Exercise: surface energy, ionisation energy, band gap and electron affinity across films that contain hydrogen

Here 8 films that contain hydrogen are compared by their surface energy, ionisation energy, band gap and electron affinity, each value calculated with r2SCAN as implemented in VASP 6.6.1.

\begin{tabular}{lrrrrrr}
\hline
crystal & crystal structure & film & surface energy (J/m²) & ionisation energy (eV) & band gap (eV) & electron affinity (eV) \\
\hline
SrCaOsH6(110) & F-43m & 5.2 Å & 0.74 & 3.9 & 2.5 & 1.5 \\
KH2N(100) & P4\_2/ncm & 9.9 Å & 0.14 & 3.8 & 2.5 & 1.3 \\
Ca3H2I4(100) & I4/mmm & 17.9 Å & 0.16 & 6.5 & 3.1 & 3.4 \\
PbHBrO(100) & Pnma & 7.3 Å & 0.36 & 6.8 & 3.3 & 3.4 \\
SrH2(001) & Pnma & 18.0 Å & 0.61 & 4.6 & 3.6 & 1.0 \\
CaH2(010) & Pnma & 8.8 Å & 0.73 & 4.7 & 3.8 & 0.9 \\
CdHClO(11-20) & P6\_3mc & 3.7 Å & 0.39 & 7.8 & 4.0 & 3.8 \\
Li2HCl(11-20) & R-3m & 11.6 Å & 0.31 & 5.7 & 4.3 & 1.4 \\
\hline
\end{tabular}

The electron affinity ranges from 0.9 eV for CaH2(010) up to 3.8 eV for CdHClO(11-20). Next, set electron affinity against ionisation energy. On the whole, the crystals with a larger electron affinity are those with a higher ionisation energy. SrCaOsH6(110) runs against this trend. Its electron affinity is larger than that of CaH2(010) (1.5 eV against 0.9 eV), yet its ionisation energy is lower (3.9 eV against 4.7 eV).